Maximum zone-centre phonon frequency without LO shift, band gap, minimum optical phonon frequency and density for crystals that contain arsenic

This table collects 10 crystals that contain arsenic together with their maximum zone-centre phonon frequency without LO shift, band gap, minimum optical phonon frequency and density. The values come from calculations with PBE+D3, run in CP2K.

| crystal | structure | max. phonon at Γ, no LO shift (cm⁻¹) | band gap (eV) | min. optical phonon at Γ (cm⁻¹) | density (g/cm³) |
|---|---|---|---|---|---|
| GaBAs2 | R3m | 632.62 | 0.225 | 106.3 | 5.19 |
| Al2AsP | R3m | 419.60 | 1.466 | 89.9 | 3.03 |
| Ga2AsP | R3m | 347.95 | 0.775 | 76.3 | 4.63 |
| AlGa2BiAs2 | I-4m2 | 343.84 | 0.000 | 75.5 | 5.54 |
| AlAs | wurtzite | 358.05 | 1.746 | 70.2 | 3.65 |
| SrCd2As2 | P-3m1 | 165.59 | 0.181 | 58.5 | 5.98 |
| Al3InSb2As2 | Pmm2 | 347.94 | 0.392 | 52.9 | 4.40 |
| In2AsP | R3m | 299.38 | 0.000 | 44.8 | 5.04 |
| AlIn2AsN2 | P3m1 | 740.41 | 0.000 | 34.0 | 5.70 |
| AsHSe3 | R-3 | 798.44 | 0.000 | -855.7 | 5.68 |

- Look at the series Al2AsP 1.466 eV, Ga2AsP 0.775 eV, In2AsP 0.000 eV. Only one element is swapped, each time for the next one down its group, and the band gap goes down every time.
- The band gap and the density tend to move in opposite directions: where the band gap is larger, the density is mostly lower.
- SrCd2As2 and AlGa2BiAs2 go against this. With 0.181 eV, SrCd2As2 has the larger band gap (for AlGa2BiAs2 it is 0.000 eV), but the density of SrCd2As2, 5.98 g/cm³, is higher than that of AlGa2BiAs2, 5.54 g/cm³.

One thing to know about PBE+D3: its band gaps are usually too small compared with measurements. When reading the phonon frequencies, keep one rule in mind. Negative values are really imaginary frequencies, and their presence shows that the structure is not stable in this form.